For 10 crystals of space group I4/mmm that contain carbon I calculated c-axis product of resistivity and mean free path, c-axis Drude plasma energy and lattice parameter a with PBEsol. The runs were done in the unnamed code, and the results are in the table.

| crystal | c-axis product of resistivity and mean free path (×10⁻¹⁶ Ω m²) | c-axis Drude plasma energy (eV) | a (Å) |
|---|---|---|---|
| LuNi2B2C | 10.0 | 4.53 | 3.428 |
| Sc2BC2 | 10.2 | 5.32 | 3.297 |
| ZrTa2C3 | 8.8 | 6.85 | 3.190 |
| Nb2VCN2 | 9.8 | 5.08 | 3.042 |
| Sc2GaC2 | 15.0 | 4.11 | 3.310 |
| Sc2PC2 | 11.6 | 5.50 | 3.302 |
| LuC2 | 7.8 | 8.23 | 3.510 |
| Ti2VC3 | 11.3 | 4.67 | 2.996 |
| HfTa2C3 | 8.7 | 7.02 | 3.176 |
| TiTa2C3 | 8.4 | 6.69 | 3.113 |

C-axis Drude plasma energy ranges from 4.11 eV for Sc2GaC2 to 8.23 eV for LuC2. In most cases, the crystal with the higher c-axis Drude plasma energy has the smaller c-axis product of resistivity and mean free path. Sc2PC2 goes against this: its c-axis Drude plasma energy is higher than that of LuNi2B2C (5.50 eV against 4.53 eV), yet its c-axis product of resistivity and mean free path is larger (11.6 ×10⁻¹⁶ Ω m² against 10.0 ×10⁻¹⁶ Ω m²). Mean c-axis Drude plasma energy: 6.85 eV for the 3 crystals that contain tantalum, 5.35 eV for the remaining ones. The substitution series TiTa2C3 6.69 eV, ZrTa2C3 6.85 eV, HfTa2C3 7.02 eV shows c-axis Drude plasma energy rising with every step down the group.